# Films with (10-10) faces: minimum direct gap, mean nearest-neighbour distance and surface energy

For 9 films with (10-10) faces, the minimum direct gap, mean nearest-neighbour distance and surface energy were calculated with PBEsol using the unnamed plane-wave code, and the results are collected in the table below.

| crystal | crystal structure | film | minimum direct gap (eV) | mean nearest-neighbour distance (Å) | surface energy (J/m²) |
|---|---|---|---|---|---|
| CdO(10-10) | wurtzite | 15.7 Å | 0.166 | 2.15 | 0.803 |
| Mg3N2(10-10) | P6_3/mmc | 9.0 Å | 0.323 | 2.05 | 1.355 |
| Al2Ga3InSb6(10-10) | P31m | 6.6 Å | 0.895 | 2.65 | 0.532 |
| Al3In3SbAs3P2(10-10) | P31m | 6.2 Å | 1.166 | 2.44 | 0.640 |
| Pb2SeS(10-10) | R-3m | 4.9 Å | 1.175 | 2.77 | 0.334 |
| SrNiO3(10-10) | P6_3mc | 18.5 Å | 1.315 | 2.00 | 0.638 |
| Cs3RbI2Br2(10-10) | R-3m | 7.4 Å | 2.957 | 3.47 | 0.186 |
| BaCl2(10-10) | P-62m | 6.9 Å | 5.253 | 2.97 | 0.305 |
| ThNa2F6(10-10) | P-62m | 15.6 Å | 6.590 | 2.26 | 0.261 |

Of the crystals in the table, ThNa2F6(10-10) has the largest minimum direct gap (6.590 eV) and CdO(10-10) the smallest minimum direct gap (0.166 eV). There is a general tendency for the surface energy to fall as the minimum direct gap rises: a larger minimum direct gap mostly goes with a lower surface energy. The trend does not hold everywhere. Compare Mg3N2(10-10) and CdO(10-10), with a minimum direct gap of 0.323 eV and 0.166 eV respectively. Although Mg3N2(10-10) has the larger minimum direct gap, its surface energy of 1.355 J/m² is higher than the 0.803 J/m² found for CdO(10-10).